## Results for crystals that contain indium: minimum direct gaps

I've put the minimum direct gaps of 18 crystals that contain indium into the table below. The figures come from LDA calculations run in VASP. For the geometries, I used structures that had been relaxed with PBE beforehand. The mean atomic masses come straight from the chemical formulae rather than from the calculations.

```
crystal        structure  mean atomic mass (u)  minimum direct gap (eV)
Al3GaInAs5           R3m                  64.0                    0.179
InS               I4/mcm                  73.4                    0.183
Y2Sc2InN5         I4/mmm                  45.3                    0.214
Sc2InBN4           I-4m2                  33.9                    0.595
Sc8Al2GaInN12        P-1                  31.9                    0.676
ScInS3          P6_3/mmc                  51.2                    0.771
ScGaInN3            I4mm                  45.3                    0.936
ScInS3                Cm                  51.2                    0.950
ScZn4InO7       P6_3/mmc                  41.0                    1.157
InAlN2            Pmc2_1                  42.5                    1.265
Sc2GaInN4          I-4m2                  41.3                    1.607
ScAl2InN4           P3m1                  33.7                    1.608
InHO2             Pmn2_1                  37.0                    1.654
Al2GaInO6          P-6m2                  33.5                    1.849
Lu2GaInO6          P-6m2                  63.0                    2.375
GaInSiGeO7            P1                  36.1                    2.515
ScInO3               R32                  41.6                    2.892
Sr2TaInO6          Fm-3m                  56.7                    3.905
```

The minimum direct gap is largest for Sr2TaInO6, at 3.905 eV, and smallest for Al3GaInAs5, at 0.179 eV. The mean atomic mass and the minimum direct gap seem to vary quite independently of each other in these crystals. Although Al3GaInAs5 and Lu2GaInO6 share nearly the same mean atomic mass, 64.0 u against 63.0 u, the minimum direct gap of Al3GaInAs5 is 0.179 eV and that of Lu2GaInO6 is 2.375 eV, a clear difference.